# Calculated minimum direct gaps of crystals that contain mercury

We calculated the minimum direct gaps of 11 crystals that contain mercury with HSE06, running VASP, and the values are set out in the table below. The atomic positions and cells had been relaxed with PBE before the present calculations were made. The mean atomic mass was derived from the formula of each crystal rather than from the calculations.

| crystal | structure | minimum direct gap (eV) | mean atomic mass (u) |
|---|---|---|---|
| Li6HgO4 | P4_2/nmc | 3.3 | 28 |
| Mg5HgTe4Se2 | P3m1 | 1.4 | 83 |
| Sr2HgP2 | Ibam | 1.1 | 88 |
| MgZnHgTe3 | P3m1 | 1.1 | 112 |
| MgZn2HgO4 | P3m1 | 0.9 | 52 |
| CdHg2S3 | P3m1 | 0.8 | 102 |
| Zn2HgSn3P6 | P-4m2 | 0.8 | 73 |
| MgHgAsBr | P3m1 | 0.6 | 95 |
| CdHgTeSe | P3m1 | 0.3 | 130 |
| CdHg2Te3 | P3m1 | 0.2 | 149 |
| CdHg2Se3 | P3m1 | 0.2 | 125 |

- For the 4 crystals that contain cadmium, the mean minimum direct gap was 0.4 eV. For the rest of the table it was 1.3 eV.
- Crystals with a higher mean atomic mass tended to have a smaller minimum direct gap.
- This did not hold for MgZnHgTe3 and Zn2HgSn3P6. The mean atomic mass of MgZnHgTe3 was higher (112 u against 73 u), while its minimum direct gap was larger (1.1 eV against 0.8 eV).